**Computed elastic constant C33 and mean nearest-neighbour distance for crystals of space group R3m that contain tellurium**

For 16 crystals of space group R3m that contain tellurium, the elastic constant C33 and mean nearest-neighbour distance were obtained from MACE-MPA-0 calculations in MACE and are collected in the following table.

| crystal | C33 (GPa) | mean nearest-neighbour distance (Å) |
|---|---|---|
| HgPbTeS | 40.87 | 2.83 |
| CdPbTeSe | 53.15 | 3.01 |
| MnCrTe2 | 54.70 | 2.74 |
| Mg4CdTe5 | 56.10 | 2.81 |
| ErTlTeSe | 56.98 | 3.06 |
| Pb4TeSeS2 | 62.46 | 3.08 |
| SrCaTeS | 65.21 | 3.04 |
| Mg2ZnCdTe4 | 65.98 | 2.78 |
| AlAgTe2 | 66.41 | 2.66 |
| Hg4Te2SeS | 68.86 | 2.73 |
| Zn3Cd2Te3Se2 | 81.27 | 2.63 |
| Mg4Te2SeS | 81.69 | 2.62 |
| Zn6CdTe5Se2 | 84.42 | 2.62 |
| Mg2ZnBeTe4 | 91.05 | 2.64 |
| ZnSnTeC | 113.30 | 2.23 |
| MgBe3Te2S2 | 130.73 | 2.33 |

Crystals with a larger mean nearest-neighbour distance tend to have a lower elastic constant C33. Contrary to this tendency, Pb4TeSeS2 has a larger mean nearest-neighbour distance than HgPbTeS (3.08 Å against 2.83 Å), while its elastic constant C33 is higher (62.46 GPa against 40.87 GPa). The smallest mean nearest-neighbour distance is obtained for ZnSnTeC, with 2.23 Å, and the largest for Pb4TeSeS2, with 3.08 Å.

It should be kept in mind that such calculations give no indication of whether every one of these crystals can be synthesized. Some are known only on paper.